Summary of formation energy, density and mean nearest-neighbour distance for crystals of space group Amm2

For 11 crystals of space group Amm2, the formation energy, density and mean nearest-neighbour distance were calculated with PBEsol in CP2K. The results are given in the following table.

```
crystal	formation energy (eV/atom)	density (g/cm³)	mean nearest-neighbour distance (Å)
YZrPt2	-1.1280	11.859	2.797
YTaPt2	-0.7857	14.587	2.752
ZrTiSi4	-0.7203	4.550	2.536
Ti3CoPd2Ge3	-0.6527	7.860	2.480
HfNbSi4	-0.5706	6.894	2.543
Al2B2PN3	-0.5461	3.090	1.775
FeCoB2	-0.3985	7.361	1.958
Al10GaInAs12	-0.3850	3.931	2.479
Al2B2AsN3	-0.3716	3.273	1.642
TiPtSi4	-0.3376	6.974	2.576
Al2B2SbN3	-0.2434	3.442	1.671
```

In general, crystals with a larger mean nearest-neighbour distance have a lower formation energy, although the relation is not strict. This does not hold for TiPtSi4 and Al2B2PN3. The mean nearest-neighbour distance is 2.576 Å for TiPtSi4 and 1.775 Å for Al2B2PN3, whereas the formation energy is -0.3376 eV/atom for TiPtSi4 and -0.5461 eV/atom for Al2B2PN3, so that the formation energy of TiPtSi4 is higher. Despite closely similar values of mean nearest-neighbour distance (2.536 Å for ZrTiSi4, 2.576 Å for TiPtSi4), the formation energy is -0.7203 eV/atom for ZrTiSi4 and -0.3376 eV/atom for TiPtSi4. For the 4 crystals in the table that contain aluminium, the mean formation energy amounts to -0.3865 eV/atom. The remaining crystals average -0.6562 eV/atom.